# Computed band gap and electron affinity: films with (100) faces

In this example we computed the band gap and electron affinity of 9 films with (100) faces. Every calculation used r2SCAN and was run in VASP. We did not relax the structures in this step. They had already been relaxed with PBEsol.

```
crystal         crystal structure    film  band gap (eV)  electron affinity (eV)
BaIF(100)                  P4/nmm   9.2 Å           4.46                    0.98
KLaTiO4(100)               P4/nmm   3.8 Å           3.94                    1.58
BaSrTiO4(100)                I4mm   9.8 Å           2.07                    1.82
MgGeN2(100)                Pna2_1  13.7 Å           1.83                    3.21
CuAgS(100)                   Cmcm   7.8 Å           1.73                    3.93
YAgTe2(100)               P-42_1m   6.9 Å           1.66                    3.95
MgHg2Te2S(100)               Imm2   8.9 Å           0.89                    4.60
CdPb3Te4(100)                C2/m  21.9 Å           0.80                    3.45
AlGaInN3(100)                C2/m  15.0 Å           0.23                    6.50
```

The band gap and the electron affinity tended to move in opposite directions. Crystals whose band gap was larger mostly had an electron affinity that was smaller. Not all crystals followed this. Compared with CdPb3Te4(100), YAgTe2(100) had a larger band gap, 1.66 eV against 0.80 eV, and still a larger electron affinity, 3.95 eV against 3.45 eV. Of all the crystals, AlGaInN3(100) had the largest electron affinity (6.50 eV), while BaIF(100) had the smallest (0.98 eV).